The table covers 7 crystals that contain oxygen. Their mean nearest-neighbour distance and density were not measured but calculated, using MACE-MPA-0 as implemented in MACE. The mean atomic mass was worked out from the formula and was not part of the computed results.

| crystal | mean nearest-neighbour distance (Å) | density (g/cm³) | mean atomic mass (u) |
|---|---|---|---|
| VCrO4 (Cmcm) | 1.7856 | 3.7 | 27.8 |
| ZrSiO4 (P2_1/m) | 1.7471 | 4.6 | 30.6 |
| HfTi2WO8 (Pmmm) | 2.0151 | 6.9 | 48.8 |
| TaCrO4 (I-4m2) | 1.9984 | 6.6 | 49.5 |
| MgAg6O4 (P6_3mc) | 2.1854 | 7.7 | 66.9 |
| ScCrAu2O4 (P-3m1) | 2.0753 | 8.6 | 69.4 |
| NiWPb2O6 (Fm-3m) | 2.1446 | 9.6 | 75.3 |

Where the density was higher, the mean nearest-neighbour distance was mostly larger too. ZrSiO4 and VCrO4 did not fit this. The density of ZrSiO4 was higher (4.6 g/cm³ against 3.7 g/cm³), but its mean nearest-neighbour distance, 1.7471 Å, was smaller than the 1.7856 Å of VCrO4.